This table gives the surface energy and mean nearest-neighbour distance of 7 films that contain nickel, as obtained from PET-OMat-S calculations carried out in UPET.

| crystal | crystal structure | film | surface energy (J/m²) | mean nearest-neighbour distance (Å) |
|---|---|---|---|---|
| NiTe2(10-10) | CdI2 type | 6.6 Å | 0.3 | 2.526 |
| CaZnNiP2(100) | I-4m2 | 7.7 Å | 0.7 | 2.420 |
| VCoNiSi6(100) | I4mm | 7.2 Å | 1.4 | 2.338 |
| Ni3Pd(100) | Pmmn | 8.3 Å | 1.7 | 2.508 |
| Hf2NiRu(110) | P4/mmm | 6.8 Å | 1.7 | 2.693 |
| Ni2SiGe(010) | Pmc2_1 | 5.8 Å | 1.8 | 2.281 |
| Ni4ReMo(100) | C2/m | 3.8 Å | 2.5 | 2.519 |

The largest mean nearest-neighbour distance in the table belongs to Hf2NiRu(110), with 2.693 Å, and the smallest mean nearest-neighbour distance to Ni2SiGe(010), with 2.281 Å. Knowing the mean nearest-neighbour distance of a crystal in this set tells one little about its surface energy. The mean nearest-neighbour distance hardly distinguishes NiTe2(10-10) (2.526 Å) from Ni4ReMo(100) (2.519 Å), but the surface energy does: 0.3 J/m² against 2.5 J/m².